For 10 crystals of space group P3m1, the table gives the density and mean nearest-neighbour distance as calculated with rVV10 in the unnamed plane-wave code. The mean atomic mass is not a result of the calculations but follows directly from the formula.

```
crystal	density (g/cm³)	mean nearest-neighbour distance (Å)	mean atomic mass (u)
VGe2AsS5	4.0	2.5570	47.9
VGe2SbS5	4.2	2.6145	53.1
VGe2BiS5	4.8	2.6382	62.8
In3GeSbS7	4.5	2.6546	63.6
Mn2SbBr	5.1	2.6505	77.9
Zr3Te2Se4	5.6	2.7695	93.9
WSnTe2S2	6.6	2.7199	103.6
Nb3WTe6Se2	7.2	2.7591	115.5
VW3Te4Se4	8.3	2.6321	119.1
CdI2	5.5	3.0428	122.1
```

On the whole, a larger mean nearest-neighbour distance goes with a higher mean atomic mass. In3GeSbS7 and VW3Te4Se4 depart from this pattern. The mean nearest-neighbour distance is larger for In3GeSbS7 (2.6546 Å) than for VW3Te4Se4 (2.6321 Å), yet the mean atomic mass of In3GeSbS7, at 63.6 u, is lower than the 119.1 u found for VW3Te4Se4. The mean nearest-neighbour distance ranges from 2.5570 Å for VGe2AsS5 to 3.0428 Å for CdI2. Similar mean nearest-neighbour distances, 2.6145 Å and 2.6321 Å, go with clearly different mean atomic masses in VGe2SbS5 and VW3Te4Se4: 53.1 u and 119.1 u.